## Calculated density of states near the Fermi level and density for crystals of three elements

Here are density of states near the Fermi level and density for 12 crystals of three elements. None of these are measured. They were calculated with PBE in SIESTA.

| crystal | DOS within 0.2 eV of the Fermi level (states/eV per atom) | density (g/cm³) |
|---|---|---|
| Sr2Co2O5 (P4/mmm) | 0.6 | 5.45 |
| NiReS4 (P2/m) | 0.6 | 6.56 |
| VWSi4 (Cmmm) | 0.3 | 7.18 |
| FeNiB (Ima2) | 0.7 | 7.69 |
| VW2Si6 (Fmmm) | 0.3 | 8.02 |
| MgAuSn (half-Heusler) | 0.3 | 8.14 |
| TaAlCo (Cmmm) | 0.8 | 10.30 |
| Ta4Si3Ge (Cmmm) | 0.4 | 11.26 |
| TaNbN2 (Pmm2) | 0.1 | 11.44 |
| Ta3Nb3Ge2 (R32) | 1.2 | 11.55 |
| VWN (P4/nmm) | 0.4 | 12.16 |
| LaPt3B (P6/mmm) | 0.5 | 14.20 |

The highest density of states near the Fermi level in the table belongs to Ta3Nb3Ge2. The lowest belongs to TaNbN2. Density does not tell us much about density of states near the Fermi level here. There is no clear pattern. Compare TaNbN2 and Ta3Nb3Ge2. The density is almost equal (11.44 g/cm³, 11.55 g/cm³). The density of states near the Fermi level is not (0.1 states/eV per atom, 1.2 states/eV per atom).